Here you will find 13 elemental crystals with their volume per atom and density, each value calculated using PBE as implemented in VASP 6.6.1.

\begin{tabular}{lrrr}
\hline
crystal & structure & volume per atom (Å³) & density (g/cm³) \\
\hline
C & Cmc2\_1 & 5.7 & 3.5 \\
C & P4/m & 9.7 & 2.1 \\
Os & P3\_121 & 14.3 & 22.0 \\
H & P6\_3/mmc & 16.1 & 0.1 \\
Si & P2\_1/c & 17.6 & 2.7 \\
Au & Cmcm & 18.0 & 18.2 \\
Si & I4/mcm & 18.3 & 2.6 \\
Pd & Ia-3 & 20.4 & 8.6 \\
Al & Cmce & 20.5 & 2.2 \\
Se & P-6m2 & 25.8 & 5.1 \\
Tl & C2/m & 31.3 & 10.8 \\
I & P4\_2/mmc & 75.2 & 2.8 \\
Rb & fcc & 91.2 & 1.6 \\
\hline
\end{tabular}

Within this table, the volume per atom and the density look unrelated. A useful relation: density equals mean atomic mass over volume per atom. Taking the mass in u and the volume in Å³, the factor 1.6605 converts the result to g/cm³.